### Crystals of four elements: band gaps

Below you'll find the band gaps of 17 crystals of four elements. Everything was calculated in Quantum ESPRESSO at the PBEsol+D3(BJ) level. All structures had already been relaxed with PBEsol before these calculations. The mean atomic mass is fixed by the formula alone and isn't an output of the calculations.

| crystal | structure | band gap (eV) | mean atomic mass (u) |
|---|---|---|---|
| CaCdC2O6 | R-3 | 3.541 | 27 |
| La4SeSO4 | P2/m | 2.625 | 73 |
| MgGa4CdO8 | F-43m | 2.298 | 39 |
| La8Se3S5O4 | P1 | 2.092 | 79 |
| La4TeSeO4 | P2/m | 1.616 | 83 |
| RbLaAu4O8 | I-4 | 1.461 | 81 |
| ZnCdSn2O6 | R3 | 1.204 | 51 |
| Rb6CuAuO2 | P-6m2 | 1.059 | 81 |
| Al2CuAgSe4 | I-4 | 0.875 | 68 |
| Cs2In2Br3Cl3 | Fmm2 | 0.777 | 84 |
| Mg2GeSnO6 | Cm | 0.435 | 34 |
| AlGaInSb3 | Cm | 0.247 | 96 |
| Na3SbAs2Cl2 | Fmm2 | 0.000 | 51 |
| AlGaInSb3 | P3m1 | 0.000 | 96 |
| Ga7SbAs5P | R3m | 0.000 | 73 |
| LiCuAgS2 | I-4m2 | 0.000 | 48 |
| Na3SbAs2I2 | Fmm2 | 0.000 | 74 |

There's no obvious trend connecting band gap with mean atomic mass in these data. The 9 crystals that contain oxygen have a mean band gap of 1.815 eV, the rest 0.237 eV.